**Calculated maximum zone-centre phonon frequency without LO shift and longitudinal speed of sound of crystals of three elements**

The maximum zone-centre phonon frequency without LO shift and longitudinal speed of sound of 18 crystals of three elements are listed in the table below. All values were calculated at the BEEF-vdW level with VASP.

```
crystal                    max. phonon at Γ, no LO shift (cm⁻¹)  longitudinal speed of sound (km/s)
Y3InO (Pm-3m)                                             372.1                                 4.9
Hf3CdN4 (Pm-3m)                                           551.4                                 5.9
RuGeO4 (Cmmm)                                             739.1                                 7.4
ScAuO2 (R-3m)                                             618.2                                 4.8
NaBeBi (P6_3/mmc)                                         471.2                                 3.2
Y2Sc2O (P4/mmm)                                           416.4                                 5.4
Y3ScO (Pm-3m)                                             302.0                                 4.6
MgHf3N4 (Pm-3m)                                           523.7                                 6.6
RuSiO4 (Cmmm)                                             843.2                                 8.6
Fe2CoSn (F-43m)                                           237.6                                 5.1
Y3AlO (Pm-3m)                                             405.3                                 5.6
Y3GaO (Pm-3m)                                             415.0                                 5.1
HfSiS4 (I4_1/amd)                                         564.1                                 5.7
Fe2CoPb (F-43m)                                           204.8                                 4.0
FeCo2Pb (Heusler)                                         189.4                                 4.1
LuGaO3 (cubic perovskite)                                 726.6                                 6.0
Fe2CoGe (F-43m)                                           255.2                                 5.8
Ba3InO (Pm-3m)                                            147.0                                 3.1
```

On the whole, crystals with a higher maximum zone-centre phonon frequency without LO shift are found to have a higher longitudinal speed of sound. A deviation is observed for ScAuO2 compared with Fe2CoGe. Its maximum zone-centre phonon frequency without LO shift is higher (618.2 cm⁻¹ against 255.2 cm⁻¹), but its longitudinal speed of sound (4.8 km/s) is lower than that of Fe2CoGe (5.8 km/s). The lowest longitudinal speed of sound is obtained for Ba3InO, with 3.1 km/s, and the highest for RuSiO4, with 8.6 km/s. Down the group, the longitudinal speed of sound decreases monotonically: Y3AlO 5.6 km/s, Y3GaO 5.1 km/s, Y3InO 4.9 km/s.